## Computed surface energy, band gap, electron affinity and ionisation energy for films that contain oxygen

Here we have 8 films that contain oxygen. For each one, the surface energy, band gap, electron affinity and ionisation energy were calculated with PBEsol in GPAW 26.7.0 with local orbitals.

| crystal | crystal structure | film | surface energy (J/m²) | band gap (eV) | electron affinity (eV) | ionisation energy (eV) |
|---|---|---|---|---|---|---|
| Sn2PbO3(010) | P2_1/m | 5.9 Å | 0.630 | 0.9 | 3.52 | 4.4 |
| ZrO2(001) | Pnma | 12.9 Å | 1.672 | 3.2 | 4.53 | 7.7 |
| ZrGeO4(100) | C2/m | 5.6 Å | 0.736 | 3.3 | 3.19 | 6.5 |
| NbNO(010) | P2_1/c | 10.0 Å | 3.229 | 0.9 | 2.35 | 3.3 |
| TiSiO4(100) | Cmmm | 12.5 Å | 0.924 | 1.1 | 6.50 | 7.6 |
| MgTa2O6(100) | P4_2/mnm | 9.5 Å | 1.363 | 3.1 | 4.98 | 8.1 |
| InCu3O2(0001) | R-3m | 6.5 Å | 0.233 | 1.0 | 3.75 | 4.8 |
| SnSiO4(110) | C222_1 | 5.1 Å | 0.363 | 2.6 | 5.47 | 8.1 |

Put the ionisation energy next to the band gap. Where the ionisation energy is higher, the band gap is mostly larger as well. Not every pair follows this. For SnSiO4(110), the ionisation energy is 8.1 eV, above the 6.5 eV of ZrGeO4(100). But the band gap of SnSiO4(110) is 2.6 eV, which is smaller than the 3.3 eV of ZrGeO4(100). Compare ZrO2(001) and TiSiO4(100). Their ionisation energy is nearly the same, 7.7 eV and 7.6 eV. Their band gap is clearly different, 3.2 eV and 1.1 eV.